## Calculated maximum zone-centre phonon frequency without LO shift, elastic constant C12 and mean nearest-neighbour distance of crystals of space group P3m1 that contain selenium

This table gives calculated values of the maximum zone-centre phonon frequency without LO shift, elastic constant C12 and mean nearest-neighbour distance for 17 crystals of space group P3m1 that contain selenium. The calculations used PET-OMat-S as implemented in UPET. The mean atomic mass follows from the formula alone and does not come from the calculations.

```
crystal	max. phonon at Γ, no LO shift (cm⁻¹)	mean atomic mass (u)	C12 (GPa)	mean nearest-neighbour distance (Å)
Zn2Be2SeS3	587.2	40	47.8	2.2098
GaCuSeS	273.3	61	61.8	2.3332
Be2CdHgSe4	532.4	81	35.7	2.3559
Zn2SeS	282.3	60	46.0	2.3929
CaZn3SeS3	349.4	51	38.9	2.4064
Zn3Hg3SeS5	308.6	86	41.4	2.4272
Mn2NiSeS2	270.8	52	19.4	2.4413
MnWSeS	324.7	87	39.5	2.4725
MgCd2SeS2	343.6	65	38.6	2.5585
Zn3Te2Se	205.4	88	30.1	2.5793
Mg4Te2SeS	350.5	58	32.2	2.6175
MgCdHgSe3	272.0	96	34.2	2.6492
MgPbTeSe	256.9	110	27.6	2.7485
MnZnTeSe	168.3	82	44.7	2.7591
Mg4Cd4Te7Se	258.0	95	29.7	2.7751
RbNaNbSe2	242.3	72	17.6	2.8653
Pb3TeSeS	173.0	143	24.9	3.0922
```

Of the crystals in the table, GaCuSeS has the highest elastic constant C12 at 61.8 GPa, and RbNaNbSe2 has the lowest, at 17.6 GPa. The elastic constant C12 and the mean nearest-neighbour distance broadly move in opposite directions: where the elastic constant C12 is higher, the mean nearest-neighbour distance is mostly smaller. MnZnTeSe and Mn2NiSeS2 go against this tendency. The elastic constant C12 of MnZnTeSe is higher (44.7 GPa against 19.4 GPa), while its mean nearest-neighbour distance is larger: 2.7591 Å against 2.4413 Å. Whether every one of these crystals can actually be made is not something these calculations reveal. Some are known only on paper.